## Volume per atom, estimated Vickers hardness and transverse speed of sound of crystals of three elements

Table 1 lists the volume per atom, estimated Vickers hardness and transverse speed of sound of 6 crystals of three elements. I calculated all values with PET-OMat-S in UPET 0.3.1.

```
crystal         volume per atom (Å³)  estimated Vickers hardness (GPa)  transverse speed of sound (km/s)
Al7As3P4 (R3m)                  22.0                               6.5                             3.861
In3BP4 (P-43m)                  21.9                               6.0                             2.949
Si4Ge5Sn (R3m)                  23.4                               6.6                             3.218
Si14GeSn (Cm)                   21.4                               8.2                             4.371
Al3Sb2As (Cc)                   27.8                               4.8                             2.824
In3AsP2 (Imm2)                  27.5                               4.4                             2.463
```

As a rule, though not without exception, a crystal with a higher transverse speed of sound has a smaller volume per atom here. This does not hold for Al7As3P4 and In3BP4. Although Al7As3P4 has the higher transverse speed of sound (3.861 km/s against 2.949 km/s), its volume per atom (22.0 Å³) is larger than that of In3BP4 (21.9 Å³). I find a mean volume per atom of 25.8 Å³ for the 3 crystals that contain arsenic, and of 22.2 Å³ for the rest.